The table below lists the electron affinity, ionisation energy and minimum direct gap of 8 films with (010) faces. I calculated all values with PBEsol in SIESTA. All calculations start from structures relaxed with another method, r2SCAN.

\begin{tabular}{lrrrrr}
\hline
crystal & crystal structure & film & electron affinity (eV) & ionisation energy (eV) & minimum direct gap (eV) \\
\hline
AlGa2As3(010) & Imm2 & 6.0 Å & 4.939 & 5.239 & 0.68 \\
TaVO5(010) & P2\_1/m & 7.4 Å & 4.810 & 6.433 & 1.72 \\
ScInN2(010) & Pmc2\_1 & 6.1 Å & 3.909 & 5.185 & 1.70 \\
ZrHfO4(010) & Pc & 15.1 Å & 3.402 & 6.880 & 3.54 \\
Zn5TeSeS3(010) & Imm2 & 3.9 Å & 3.009 & 5.239 & 2.23 \\
Na2HfZnO4(010) & C2/m & 6.3 Å & 2.428 & 4.867 & 2.70 \\
BaZnF4(010) & Cmc2\_1 & 14.6 Å & 2.259 & 7.153 & 4.92 \\
ScAlN2(010) & Cm & 10.1 Å & 1.588 & 4.257 & 2.67 \\
\hline
\end{tabular}

On the whole, electron affinity falls as minimum direct gap rises in this table, though not in every case. Compare ZrHfO4(010) with ScAlN2(010): with minimum direct gap values of 3.54 eV and 2.67 eV, the minimum direct gap of ZrHfO4(010) is larger. Its electron affinity, however, is larger, at 3.402 eV against 1.588 eV.